Below are calculated formation energy and density of states near the Fermi level for 8 crystals that contain vanadium. The values come from LDA calculations run in VASP. The mean atomic mass follows directly from the composition and is not a calculated quantity.

| crystal | structure | mean atomic mass (u) | formation energy (eV/atom) | DOS within 0.2 eV of the Fermi level (states/eV per atom) |
|---|---|---|---|---|
| Ti2VC3 | Immm | 30.5 | −0.7921 | 0.33 |
| HfVN2 | P-6m2 | 64.4 | −1.6739 | 0.42 |
| V2GeSnC2 | P3m1 | 52.9 | 0.5139 | 0.90 |
| Nb3VCN3 | P3m1 | 48.0 | −1.1403 | 0.42 |
| V6CN2 | P-31m | 38.4 | −1.0260 | 0.53 |
| Ti4VCrC4 | C2/m | 34.2 | −0.5951 | 0.57 |
| V3Ni | Pm-3n | 52.9 | −0.1720 | 1.45 |
| VNi3Si3Ge | Pm | 48.0 | −0.4143 | 0.47 |

Crystals with a higher formation energy tend to have a higher density of states near the Fermi level as well. Ti2VC3 has a higher formation energy than HfVN2, −0.7921 eV/atom against −1.6739 eV/atom, but a lower density of states near the Fermi level, 0.33 states/eV per atom against 0.42 states/eV per atom. This runs against the trend. V3Ni marks the upper end of the density of states near the Fermi level range with 1.45 states/eV per atom, and Ti2VC3 the lower end with 0.33 states/eV per atom.